**Worked example with crystals of space group P4/mmm and their elastic constant C11, shear modulus and maximum zone-centre phonon frequency without LO shift**

In this example we computed the elastic constant C11, shear modulus and maximum zone-centre phonon frequency without LO shift of 9 crystals of space group P4/mmm. Every calculation used r2SCAN and was run in GPAW.

| crystal | C11 (GPa) | shear modulus (GPa) | max. phonon at Γ, no LO shift (cm⁻¹) |
|---|---|---|---|
| RbKH2 | 54.85 | 11 | 798 |
| RbTlH2 | 55.38 | 10 | 736 |
| HfTaC2 | 572.29 | 218 | 635 |
| ZrTaC2 | 541.57 | 205 | 620 |
| TiGa | 220.07 | 79 | 269 |
| HfTaGe2 | 228.71 | 69 | 257 |
| TiIn | 191.45 | 63 | 239 |
| NaPb | 56.94 | 15 | 158 |
| K2IBr | 24.01 | 8 | 139 |

Looking down the maximum zone-centre phonon frequency without LO shift column, we found the largest value for RbKH2 (798 cm⁻¹) and the smallest for K2IBr (139 cm⁻¹). We looked for a trend between the maximum zone-centre phonon frequency without LO shift and the shear modulus and did not find one in this table.